# Calculated maximum shift of a host atom, outward shift of the neighbours, defect formation energy and density of states near the Fermi level of point defects in crystals that contain titanium

Calculated values of the maximum shift of a host atom, outward shift of the neighbours, defect formation energy and density of states near the Fermi level are presented for 9 point defects in crystals that contain titanium. The calculations were carried out with VASP at the PBE level.

```
crystal     crystal structure                                             defect  max. shift of a host atom (Å)  mean outward shift of neighbours (Å)  defect formation energy (eV)  DOS within 0.4 eV of the Fermi level (states/eV per atom)
TiTaSi2                  R-3m                Ti-on-Ta antisite, cell of 28 atoms                            0.0                                -0.024                          -0.8                                                       0.55
TiTaAl3Ag                Amm2                Ti-on-Ta antisite, cell of 36 atoms                            0.0                                -0.009                          -0.6                                                       0.53
Zr2HfTiN4                Pmm2                Zr-on-Ti antisite, cell of 32 atoms                            0.0                                 0.041                          -0.4                                                       0.29
TiMoSi2                Pmn2_1                Mo-on-Ti antisite, cell of 32 atoms                            0.0                                -0.011                           1.0                                                       0.60
HfTiSi4                  Amm2                Hf-on-Ti antisite, cell of 30 atoms                            0.1                                 0.047                           0.1                                                       0.28
Ti2TaAl8Ru               Amm2  Al-on-Ti antisite (site 1 of 2), cell of 36 atoms                            0.1                                -0.004                           1.8                                                       0.54
TiTaNbC3                 P3m1                       Ti vacancy, cell of 23 atoms                            0.1                                 0.057                           6.3                                                       0.27
Hf2TiC3                 P-3m1                       Hf vacancy, cell of 23 atoms                            0.1                                 0.081                           9.1                                                       0.30
Hf3TiN4                 Pm-3m                       Ti vacancy, cell of 31 atoms                            0.1                                 0.100                           1.7                                                       0.36
```

On the whole, the data show a positive tendency, with a larger maximum shift of a host atom mostly found alongside a larger outward shift of the neighbours. Comparing the Zr-on-Ti antisite in Zr2HfTiN4 with the Al-on-Ti antisite in Ti2TaAl8Ru illustrates a departure from the trend. With an outward shift of the neighbours of 0.041 Å against -0.004 Å, the Zr-on-Ti antisite in Zr2HfTiN4 might be expected to follow the pattern, yet its maximum shift of a host atom of 0.0 Å is smaller than the 0.1 Å found for the Al-on-Ti antisite in Ti2TaAl8Ru.

The defects are neutral throughout, and the reported energies assume exchange of atoms with the pure elements.